# Crystals that contain magnesium: band gaps

The table lists the band gaps of 13 crystals that contain magnesium, calculated with r2SCAN in the unnamed plane-wave code. Mean atomic masses are given for reference and follow from the formulae.

\begin{tabular}{lrrr}
\hline
crystal & structure & mean atomic mass (u) & band gap (eV) \\
\hline
Mg2C & antifluorite & 20 & 1.1 \\
SrMg2O3 & I4/mmm & 31 & 3.2 \\
MgO & C2/m & 20 & 5.4 \\
MgSe & wurtzite & 52 & 3.4 \\
MgH2 & Pbca & 9 & 2.6 \\
MgO2 & Pa-3 & 19 & 4.7 \\
MgH & P6\_3/mmc & 13 & 0.0 \\
Mg2SO & R-3m & 24 & 1.6 \\
MgSe & F-43m & 52 & 3.3 \\
MgTe & wurtzite & 76 & 3.2 \\
MgZn7O8 & P3m1 & 38 & 1.5 \\
MgB4 & Pnma & 14 & 1.2 \\
MgW & Cmmm & 104 & 0.0 \\
\hline
\end{tabular}

No clear link between the mean atomic mass and the band gap appears in these data.